# Calculated mean nearest-neighbour distance, formation energy and band gap for crystals of space group Imm2

Below are mean nearest-neighbour distance, formation energy and band gap of 15 crystals of space group Imm2. All values come from r2SCAN calculations run in the unnamed plane-wave code.

| crystal | mean nearest-neighbour distance (Å) | formation energy (eV/atom) | band gap (eV) |
|---|---|---|---|
| TiSiGeSnO8 | 1.851 | -2.3859 | 2.33 |
| MgZnAl2Ga2O8 | 1.933 | -2.6286 | 4.31 |
| TaVN2 | 2.116 | -1.3143 | 0.00 |
| CaHf2PbO6 | 2.152 | -3.1844 | 3.83 |
| AuSi2P3 | 2.260 | -0.1771 | 0.00 |
| CoNiIrSi6 | 2.319 | -0.4572 | 0.00 |
| Li3Co4Ni2Ge3 | 2.391 | -0.1812 | 0.00 |
| ZnCd2SeS2 | 2.425 | -0.8436 | 1.58 |
| Zn3Hg2Se5 | 2.497 | -0.5983 | 0.60 |
| ScGa2InSe6 | 2.540 | -0.8538 | 0.00 |
| Cu2GeTe3 | 2.566 | -0.1192 | 0.00 |
| W4Si7Ge | 2.583 | -0.2458 | 0.00 |
| Cu2SnTe3 | 2.610 | -0.1732 | 0.00 |
| La2Al2InSb | 2.885 | -0.6881 | 0.00 |
| Ag2Au6Sn | 2.906 | -0.0292 | 0.00 |

Crystals with a larger mean nearest-neighbour distance mostly have a higher formation energy. The comparison between ScGa2InSe6 and AuSi2P3 breaks the pattern. The mean nearest-neighbour distance is 2.540 Å for ScGa2InSe6 and 2.260 Å for AuSi2P3, but the formation energy of ScGa2InSe6, -0.8538 eV/atom, is lower than the -0.1771 eV/atom found for AuSi2P3.